### Crystals of three elements: band gap, volume per atom and formation energy

For 10 crystals of three elements I give here the band gap, volume per atom and formation energy. The values come from my own calculations with r2SCAN, run in the unnamed plane-wave code. Unlike the other columns, the mean atomic mass comes from the formula and not from any calculation.

```
crystal,structure,band gap (eV),volume per atom (Å³),formation energy (eV/atom),mean atomic mass (u)
NaLiSe2,P6_3/mmc,0.8,22.29,-0.97,47.0
Pd4TeSe7,R3,0.0,20.84,-0.28,92.2
Nb3Al5Co4,Pm,0.0,13.84,-0.19,54.1
HfGe3O8,Immm,2.4,10.18,-2.22,43.7
V3Ga3N8,P-6,0.2,12.89,-0.63,33.9
Mg5ZnO6,P4/mmm,3.6,9.37,-2.73,23.6
Ti2CN,Pmmn,0.0,9.79,-1.54,30.4
InAu7O4,C2/m,0.7,18.58,-0.07,129.8
SiSn2Pb5,R3m,0.0,37.28,0.22,162.7
HfZnO3,R-3,4.6,11.53,-2.82,58.4
```

I see a general tendency for the formation energy to be lower in crystals whose band gap is larger. The tendency does not hold for InAu7O4 and Ti2CN: with 0.7 eV the band gap of InAu7O4 is larger than the 0.0 eV of Ti2CN, while the formation energy of InAu7O4, -0.07 eV/atom, is higher than that of Ti2CN, -1.54 eV/atom.